# Table of elastic constant C11 and elastic constant C12 for crystals that contain iodine

The table lists the elastic constant C11 and elastic constant C12 of 8 crystals that contain iodine. All values were calculated with LDA in SIESTA.

```json
[
  {"crystal": "Be2AsI (P3m1)", "C11 (GPa)": 137.7, "C12 (GPa)": 48.3},
  {"crystal": "Zn2PI (P3m1)", "C11 (GPa)": 102.1, "C12 (GPa)": 46.0},
  {"crystal": "Mg2PI (P3m1)", "C11 (GPa)": 65.2, "C12 (GPa)": 36.6},
  {"crystal": "Ca2SbI (P3m1)", "C11 (GPa)": 48.3, "C12 (GPa)": 19.9},
  {"crystal": "WPI (P-6m2)", "C11 (GPa)": 164.3, "C12 (GPa)": 36.4},
  {"crystal": "MgI2 (R-3m)", "C11 (GPa)": 53.7, "C12 (GPa)": 15.8},
  {"crystal": "Ca2PI (P3m1)", "C11 (GPa)": 64.3, "C12 (GPa)": 22.0},
  {"crystal": "Be2PI (P3m1)", "C11 (GPa)": 153.1, "C12 (GPa)": 48.2}
]
```

In this table, the elastic constant C11 of WPI is the highest, at 164.3 GPa. That of Ca2SbI is the lowest, at 48.3 GPa. The elastic constant C11 and the elastic constant C12 tend to rise together. A higher elastic constant C11 usually goes with a higher elastic constant C12. WPI and Be2AsI break the pattern. The elastic constant C11 is 164.3 GPa for WPI and 137.7 GPa for Be2AsI. The elastic constant C12 is 36.4 GPa for WPI and 48.3 GPa for Be2AsI, so that of WPI is lower. The series Be2PI 153.1 GPa, Mg2PI 65.2 GPa, Ca2PI 64.3 GPa changes one element down a group. Its elastic constant C11 goes down at each step.